The values of band gaps in the table come from HSEsol calculations in VASP on 11 crystals of three elements. We take the crystal structures as relaxed with PBE and do not relax them again. The formula alone fixes the mean atomic mass, so the calculations do not affect it.

| crystal | structure | mean atomic mass (u) | band gap (eV) |
|---|---|---|---|
| MgGeO3 | C2/c | 29.0 | 4.205 |
| CaTiO3 | Amm2 | 27.2 | 3.734 |
| GeSnO4 | Pmn2_1 | 42.6 | 2.398 |
| NaCuO | P4/mmm | 34.2 | 2.029 |
| HfSiC2 | R3m | 57.6 | 1.992 |
| Ga2InN3 | P-3m1 | 49.4 | 1.284 |
| TaVS5 | Pmm2 | 56.0 | 1.207 |
| MgPbSe2 | I4/mcm | 97.4 | 0.384 |
| MgAuP | P-62m | 84.1 | 0.000 |
| GaInSb2 | P3m1 | 107.0 | 0.000 |
| Al2GaAs3 | P-3m1 | 58.1 | 0.000 |

For the 4 crystals that contain oxygen, the mean band gap is 3.091 eV, while the remaining crystals average 0.695 eV. Crystals with a larger band gap mostly have a lower mean atomic mass. One exception involves MgPbSe2 and Al2GaAs3. The band gap of MgPbSe2 is larger (0.384 eV against 0.000 eV), but its mean atomic mass is higher (97.4 u against 58.1 u).